Calculated minimum optical phonon frequency, transverse speed of sound and bulk modulus for crystals that contain copper

So what's in the table: 7 crystals that contain copper, with minimum optical phonon frequency, transverse speed of sound and bulk modulus for each, worked out using PET-OMat-S in UPET 0.3.1.

```json
[
  {"crystal": "AlCuTeS (I2_12_12_1)", "min. optical phonon at Γ (cm⁻¹)": 52, "transverse speed of sound (km/s)": 2.471, "bulk modulus (GPa)": 60.4},
  {"crystal": "Al3Cu2Ag (C2)", "min. optical phonon at Γ (cm⁻¹)": 78, "transverse speed of sound (km/s)": 2.203, "bulk modulus (GPa)": 100.3},
  {"crystal": "TaAl6Cu2Mo2 (Cm)", "min. optical phonon at Γ (cm⁻¹)": 84, "transverse speed of sound (km/s)": 2.982, "bulk modulus (GPa)": 136.7},
  {"crystal": "TiCu4W (F-43m)", "min. optical phonon at Γ (cm⁻¹)": 96, "transverse speed of sound (km/s)": 2.471, "bulk modulus (GPa)": 160.6},
  {"crystal": "Al3CuRu2 (Cmmm)", "min. optical phonon at Γ (cm⁻¹)": 133, "transverse speed of sound (km/s)": 3.691, "bulk modulus (GPa)": 169.3},
  {"crystal": "VNiCu (Imm2)", "min. optical phonon at Γ (cm⁻¹)": 162, "transverse speed of sound (km/s)": 3.052, "bulk modulus (GPa)": 179.3},
  {"crystal": "Co2NiCu (Pmm2)", "min. optical phonon at Γ (cm⁻¹)": 118, "transverse speed of sound (km/s)": 2.888, "bulk modulus (GPa)": 189.4}
]
```

Of all the crystals listed, Al3CuRu2 comes out with the highest transverse speed of sound, 3.691 km/s, while Al3Cu2Ag has the lowest, 2.203 km/s. Roughly speaking, crystals with a higher transverse speed of sound tend to have a higher minimum optical phonon frequency too. AlCuTeS and Al3Cu2Ag don't follow the trend. The transverse speed of sound of AlCuTeS is 2.471 km/s, that of Al3Cu2Ag 2.203 km/s, yet AlCuTeS has the lower minimum optical phonon frequency: 52 cm⁻¹ against 78 cm⁻¹.